### Calculated mean nearest-neighbour distance, density and band gap for crystals of space group P1

For 8 crystals of space group P1 we have calculated the mean nearest-neighbour distance, density and band gap with PBEsol, and the runs were done in VASP 6.6.1. The results are tabulated below. No calculation was needed for the mean atomic mass, which is fixed by the formula.

| crystal | mean nearest-neighbour distance (Å) | density (g/cm³) | mean atomic mass (u) | band gap (eV) |
|---|---|---|---|---|
| Mg4Zr2SiGeN8 | 1.9283 | 4.0 | 30.78 | 2.640 |
| Al5Ga3As8 | 2.4557 | 4.3 | 58.97 | 1.216 |
| Si4GeSnN8 | 1.7622 | 4.6 | 29.70 | 2.743 |
| Ga6AsP3N2 | 2.1035 | 5.0 | 51.18 | 1.425 |
| Ga4In2SbAs3P2 | 2.4334 | 5.2 | 76.42 | 0.223 |
| YAl2Ga2InN6 | 1.9489 | 5.3 | 40.10 | 1.887 |
| ZnHgSnSeS3 | 2.3891 | 5.4 | 79.98 | 1.015 |
| Pd5Pt3Se8 | 2.4303 | 9.3 | 109.32 | 0.000 |

The mean nearest-neighbour distance is largest for Al5Ga3As8 (2.4557 Å) and smallest for Si4GeSnN8 (1.7622 Å). By and large, the band gap falls as the mean nearest-neighbour distance rises. Crystals whose mean nearest-neighbour distance is larger tend to have a band gap that is smaller. It does not hold for Al5Ga3As8 against Pd5Pt3Se8: mean nearest-neighbour distance 2.4557 Å against 2.4303 Å, but band gap 1.216 eV against 0.000 eV, so the band gap of Al5Ga3As8 is larger. Nearly matching mean nearest-neighbour distance values, 2.4557 Å for Al5Ga3As8 and 2.4303 Å for Pd5Pt3Se8, sit alongside a clear difference in band gap, 1.216 eV against 0.000 eV.

Whether every crystal here can actually be made is not something these calculations tell us. Some are known only on paper.